This table holds calculated formation energies for 17 crystals that contain molybdenum. The method is PBEsol, and the program is Quantum ESPRESSO 7.5. The column with the mean atomic mass needs no calculation. The formula fixes it.

```
crystal	mean atomic mass (u)	formation energy (eV/atom)
BeMoO4 (F-43m)	28	-2.271
CrMoO6 (P4cc)	30	-1.746
IrRuMo2O8 (P2/m)	51	-1.486
ZrHf2MoN4 (P-6m2)	75	-1.281
MoPbSO2 (P4/mmm)	73	-1.161
Zr2CrMo5N8 (P2/m)	52	-0.848
ZrWMo2N4 (P2/m)	65	-0.837
Zr2NbMoB8 (Pmmm)	38	-0.825
TaWMoN3 (R3)	84	-0.744
FeMoP (Pnma)	61	-0.720
ZrPt4MoSi6 (Pm)	95	-0.716
HfMo3N4 (P4/mmm)	65	-0.685
VCo2MoSi2 (Pmn2_1)	53	-0.598
Mo3B (Cmcm)	75	-0.212
TaMo3 (P4/mmm)	117	-0.125
Nb2W2Mo3 (R3m)	120	0.349
CoMo2 (fluorite)	84	0.675
```

Crystals with a higher formation energy mostly have a higher mean atomic mass too. Compare VCo2MoSi2 and ZrHf2MoN4. The formation energy of VCo2MoSi2 is higher, -0.598 eV/atom against -1.281 eV/atom, but its mean atomic mass is lower: 53 u against 75 u. Averaged over the 4 crystals that contain oxygen, the formation energy is -1.666 eV/atom. Over the remaining ones it is -0.505 eV/atom.